### Table of sheets that contain bismuth with energy above the bulk and mean nearest-neighbour distance

The numbers below are calculated, not measured: energy above the bulk and mean nearest-neighbour distance for 18 sheets that contain bismuth, obtained with PET-MAD-S 1.6+D3(BJ) in UPET 0.3.1.

| crystal | form | energy above the bulk (J/m²) | mean nearest-neighbour distance (Å) |
|---|---|---|---|
| AgBiCl2O | single layer | 1.017 | 2.4200 |
| CdBiClO2 | single layer | 0.959 | 2.2041 |
| AgBiAsCl | single layer | 0.693 | 2.6641 |
| BiSbS2I2 | 2 layers | 0.514 | 2.7387 |
| InBiSe3 | single layer | 0.379 | 2.7869 |
| ZnBi2Se4 | 2 layers | 0.378 | 2.7679 |
| BiSb3Te6 | single layer | 0.354 | 3.0055 |
| BiSb3Te5Se | 2 layers | 0.349 | 2.9845 |
| BiSb5Te9 | single layer | 0.348 | 3.0209 |
| BiSb3Te3S3 | single layer | 0.343 | 2.6534 |
| Bi2Te2Se | single layer | 0.342 | 3.0503 |
| Bi3SbTe3Se3 | 2 layers | 0.341 | 2.9230 |
| BiSb3Te2Se4 | 2 layers | 0.337 | 2.8339 |
| Bi4Te2Se3S | 2 layers | 0.332 | 2.9145 |
| Bi4Sb2Te9 | single layer | 0.330 | 3.0513 |
| ScBiSb2Te3Se3 | single layer | 0.329 | 2.8098 |
| Bi5SbTe9 | single layer | 0.328 | 3.0569 |
| BiI3 | single layer | 0.184 | 3.0906 |

In this set, BiI3 has the largest mean nearest-neighbour distance, 3.0906 Å, and CdBiClO2 the smallest, 2.2041 Å. Looking down the columns, crystals with a larger mean nearest-neighbour distance usually show a lower energy above the bulk. Compare BiSb5Te9 with ScBiSb2Te3Se3. Although BiSb5Te9 has the larger mean nearest-neighbour distance, 3.0209 Å against 2.8098 Å, its energy above the bulk of 0.348 J/m² is higher than that of ScBiSb2Te3Se3, 0.329 J/m². Likewise, InBiSe3 does not follow the pattern when compared with BiSb3Te3S3. Its mean nearest-neighbour distance is larger, at 2.7869 Å against 2.6534 Å, while its energy above the bulk, at 0.379 J/m², is higher than that of BiSb3Te3S3, which is 0.343 J/m². Although AgBiAsCl and BiSb3Te3S3 nearly match in mean nearest-neighbour distance (2.6641 Å, 2.6534 Å), their energy above the bulk values of 0.693 J/m² and 0.343 J/m² are clearly apart.